The mean nearest-neighbour distance and basal-plane Drude plasma energy of crystals of two elements as calculated

The table below lists the mean nearest-neighbour distance and basal-plane Drude plasma energy of 10 crystals of two elements, as I calculated them with PBEsol in Quantum ESPRESSO.

```
crystal  structure  mean nearest-neighbour distance (Å)  basal-plane Drude plasma energy (eV)
NbB2      I4_1/amd                                1.992                                 8.275
ZrBe5       P6/mmm                                2.240                                 3.392
CoRu       WC type                                2.516                                 7.152
CuRh          R-3m                                2.589                                 7.509
NiMo2        P-3m1                                2.633                                 7.667
TiAl         P-3m1                                2.771                                 5.066
AgPt      I4_1/amd                                2.790                                 4.282
Li3In2        R-3m                                2.820                                 5.792
AlPb        P4/mmm                                3.188                                10.582
KPb         P4/mmm                                3.425                                 7.333
```

The basal-plane Drude plasma energy of AlPb, 10.582 eV, is the highest in the table, and that of ZrBe5, 3.392 eV, is the lowest. Knowing the mean nearest-neighbour distance of a crystal in this table tells little about its basal-plane Drude plasma energy.